# Crystals of space group P4/mmm, calculated effective hole mass, band gap, mean nearest-neighbour distance and density

The following values of effective hole mass, band gap, mean nearest-neighbour distance and density were calculated for 11 crystals of space group P4/mmm with PBEsol, using Quantum ESPRESSO.

| crystal | hole mass (mₑ) | band gap (eV) | mean nearest-neighbour distance (Å) | density (g/cm³) |
|---|---|---|---|---|
| Cs2BrCl | 1.0 | 4.7 | 3.600 | 4.406 |
| KLiBr2 | 1.0 | 3.9 | 3.061 | 2.970 |
| Na2HI | 1.2 | 2.7 | 2.986 | 2.667 |
| BaSrO4 | 2.6 | 2.4 | 1.861 | 5.294 |
| SrHfAl2O6 | 0.8 | 2.2 | 1.975 | 6.944 |
| Hf3SnPb2O9 | 0.5 | 2.1 | 2.223 | 9.677 |
| CsKH2 | 0.6 | 1.8 | 2.987 | 2.690 |
| Ca2TeS | 0.3 | 1.5 | 3.000 | 3.685 |
| RbPbI2Br | 0.1 | 1.2 | 3.278 | 4.535 |
| LaSc2S4I | 0.6 | 0.7 | 2.582 | 3.380 |
| CsTlGe2Cl6 | 0.1 | 0.5 | 2.787 | 4.170 |

For the 3 crystals that contain oxygen, the mean effective hole mass is 1.3 mₑ. For the remaining crystals it is 0.6 mₑ. Crystals with a larger effective hole mass tend to have a larger band gap. BaSrO4 and Cs2BrCl run against this tendency: BaSrO4 has the larger effective hole mass (2.6 mₑ against 1.0 mₑ), yet its band gap is smaller (2.4 eV against 4.7 eV). LaSc2S4I and Ca2TeS form a further exception: LaSc2S4I has the larger effective hole mass (0.6 mₑ against 0.3 mₑ), yet its band gap is smaller than that of Ca2TeS (0.7 eV against 1.5 eV).